### Films with (110) faces: minimum direct gap, ionisation energy and electron affinity

The table lists the minimum direct gap, ionisation energy and electron affinity of 10 films with (110) faces, calculated with PBE+D3 in SIESTA. The geometries come from an earlier relaxation with PBEsol.

| crystal | crystal structure | film | minimum direct gap (eV) | ionisation energy (eV) | electron affinity (eV) |
|---|---|---|---|---|---|
| Cs2InAgF6(110) | Fm-3m | 12.7 Å | 2.3 | 5.8 | 3.527 |
| NaAgO(110) | I4/mmm | 19.9 Å | 1.5 | 3.8 | 2.360 |
| CsSrCl3(110) | Cmcm | 8.3 Å | 5.1 | 6.6 | 1.543 |
| AlSb(110) | zinc blende | 8.7 Å | 1.3 | 4.7 | 3.980 |
| Rb2Se3(110) | Cmc2_1 | 12.5 Å | 1.0 | 3.6 | 2.631 |
| AlAs(110) | zinc blende | 10.0 Å | 1.3 | 5.2 | 4.463 |
| MgO(110) | rock salt | 11.9 Å | 2.2 | 4.3 | 2.159 |
| SiO2(110) | rutile | 8.9 Å | 3.4 | 7.7 | 4.365 |
| LuPO4(110) | I4_1/amd | 4.8 Å | 4.4 | 7.3 | 2.941 |
| Ag3IBr2(110) | I4/mmm | 5.8 Å | 2.4 | 5.5 | 3.767 |

The minimum direct gap and the ionisation energy tend to rise together. An exception: CsSrCl3(110), with a larger minimum direct gap than SiO2(110) (5.1 eV against 3.4 eV), has an ionisation energy of 6.6 eV, which is lower than the 7.7 eV of SiO2(110). The minimum direct gap ranges from 1.0 eV for Rb2Se3(110) to 5.1 eV for CsSrCl3(110).